### Crystals that contain caesium: computed band gaps

Using GPAW at the rSCAN level, we obtain the band gaps of 8 crystals that contain caesium, listed in the table. Before these calculations, we relax the crystal structures with PBE. The mean atomic mass does not come from the calculations. It follows from the formula.

```
crystal              mean atomic mass (u)  band gap (eV)
CsSnI3 (P4/mbm)                    126.46          0.754
Cs2SnI4Cl2 (I4/mmm)                107.00          0.863
CsRb3I2Br2 (I4/mmm)                100.37          4.320
Cs2SnI3Cl3 (Fmm2)                   96.84          1.099
Cs3CoBr5 (I4/mcm)                   95.24          2.128
CsCl (rock salt)                    84.18          5.357
Cs2SnCl6 (Fm-3m)                    66.36          3.093
CsClO4 (F-43m)                      38.73          6.066
```

- Sorting by mean atomic mass, we find that the band gap mostly falls as the mean atomic mass rises.
- A case that does not fit is the comparison of CsRb3I2Br2 (mean atomic mass 100.37 u, band gap 4.320 eV) with Cs3CoBr5 (mean atomic mass 95.24 u, band gap 2.128 eV), where the higher mean atomic mass is accompanied by a larger band gap.
- Among the crystals, CsClO4 reaches the largest band gap with 6.066 eV, while CsSnI3 shows the smallest band gap with 0.754 eV.
- For the 4 crystals that contain tin, the mean band gap is 1.452 eV, compared with 4.468 eV for the rest.